## Computed Fermi velocity and density of states near the Fermi level of crystals of space group P3m1

Here are 10 crystals of space group P3m1 with their Fermi velocity and density of states near the Fermi level, calculated with MS2 using VASP 6.6.1. The crystal structures were relaxed with PBE before these calculations. Unlike the other columns, the mean atomic mass is simply worked out from the formula.

```
crystal  mean atomic mass (u)  mean Fermi velocity (×10⁵ m/s)  DOS within 0.2 eV of the Fermi level (states/eV per atom)
HfMoC                   95.48                           2.106                                                       0.56
HfSiSnC                 84.32                           2.863                                                       0.56
NbVN2                   42.97                           2.901                                                       0.44
VSiSnC                  52.44                           3.672                                                       0.33
SiSnPbC                 91.50                           8.030                                                       0.30
TiWC                    81.24                           2.247                                                       0.27
NbCrN2                  43.23                           3.542                                                       0.51
CrMoC                   53.32                           4.337                                                       0.63
WMoN2                   76.95                           3.566                                                       0.66
AuBiTe2                165.29                           4.157                                                       0.27
```

No clear link shows up between the Fermi velocity and the density of states near the Fermi level in this set. The 3 crystals that contain silicon have a mean Fermi velocity of 4.855 ×10⁵ m/s, and the others one of 3.265 ×10⁵ m/s.